Calculation of ionisation energy and band gap for films that contain germanium

For 16 films that contain germanium, the ionisation energy and band gap were calculated with VASP 6.6.1 at the PBE level. The results are given in the table. Structural relaxation had been performed with PBEsol before the calculations reported here.

```
crystal          crystal structure                    film  ionisation energy (eV)  band gap (eV)
ScGe2SbTe5(010)                 Cm                   5.9 Å                    4.58          0.986
GeSnTeSe(11-20)                R3m                   8.4 Å                    4.60          0.593
SiGeSn2(11-20)                 R3m         6.4 Å, H-capped                    4.64          1.173
GeSnTeS(11-20)                 R3m                   8.3 Å                    4.65          0.687
GeSnSeS(11-20)                 R3m                   8.0 Å                    4.67          0.792
Si5Ge(100)                    Imm2         7.7 Å, H-capped                    4.72          1.187
Sc2GeTe4(100)                I-4m2                  14.6 Å                    4.72          0.476
Si3Ge2(110)                   C2/m         7.7 Å, H-capped                    4.82          1.499
Ge3Sn(11-20)                  P3m1         6.2 Å, H-capped                    4.95          1.776
Si4GeC(11-20)                 P3m1                   3.6 Å                    4.95          0.541
Si3Ge2Sn(11-20)               P3m1         4.0 Å, H-capped                    4.98          2.074
MgGeN2(010)                 Pna2_1                  16.6 Å                    5.46          2.276
Ge2SnO6(001)                  C2/c                   5.3 Å                    6.86          1.294
Al2SiGeO7(010)                  Cm                   7.8 Å                    7.38          2.904
GeSnO4(100)                P-42_1m                   9.2 Å                    7.95          1.683
GeO2(100)                        –  11 Å, O at the surface                    8.44          2.163
```

A higher ionisation energy is, in most cases, accompanied by a larger band gap. Sc2GeTe4(100) goes against this: its ionisation energy is higher than that of ScGe2SbTe5(010) (4.72 eV against 4.58 eV), yet its band gap is smaller (0.476 eV against 0.986 eV).

A further exception is observed for Si4GeC(11-20) and SiGeSn2(11-20): the ionisation energy of Si4GeC(11-20) is higher (4.95 eV against 4.64 eV), but its band gap is smaller than that of SiGeSn2(11-20) (0.541 eV against 1.173 eV). Among the crystals listed, the band gap is largest for Al2SiGeO7(010), at 2.904 eV, and smallest for Sc2GeTe4(100), at 0.476 eV. The mean band gap is 0.685 eV for the 4 crystals that contain tellurium and 1.613 eV for those that do not.